Calculated mean nearest-neighbour distance, minimum direct gap and formation energy of crystals that contain silver

For a first look at crystals that contain silver, the table shows the mean nearest-neighbour distance, minimum direct gap and formation energy of 11 of them, as calculated with r2SCAN in VASP 6.6.1.

```
crystal,structure,mean nearest-neighbour distance (Å),minimum direct gap (eV),formation energy (eV/atom)
AlAgSeS,I2_12_12_1,2.3700,2.161,-0.8283
Cs2K3AgTeO2,P-4m2,2.6589,1.478,-1.1171
Zn2GaAgSe4,I-42m,2.4541,1.250,-0.6847
Na3AgO,Pm-3m,2.4810,0.877,-0.7484
Y3AgAs2Te2,P-4m2,2.8111,1.572,-1.1167
Cs2YAgI6,P4/mmm,3.1831,2.063,-1.5480
Rb2TaAgS4,Fddd,2.6177,2.851,-1.2380
GaAgTeS,I2_12_12_1,2.4626,1.061,-0.4536
GaCd2AgS4,I-42m,2.3867,1.427,-0.7172
Ag3BiS3,R3c,2.4694,1.635,-0.2250
Na2AgI3,P-3m1,3.1489,3.134,-1.1872
```

There is a tendency here: a larger mean nearest-neighbour distance usually goes along with a lower formation energy. Here is one case that does not fit: the mean nearest-neighbour distance is 2.4694 Å for Ag3BiS3 and 2.3700 Å for AlAgSeS, while the formation energy is -0.2250 eV/atom for Ag3BiS3 and -0.8283 eV/atom for AlAgSeS, so Ag3BiS3 has the higher formation energy of the two.

Keep in mind that calculations like these don't tell us whether all of these crystals can actually be made. Some of them exist only on paper.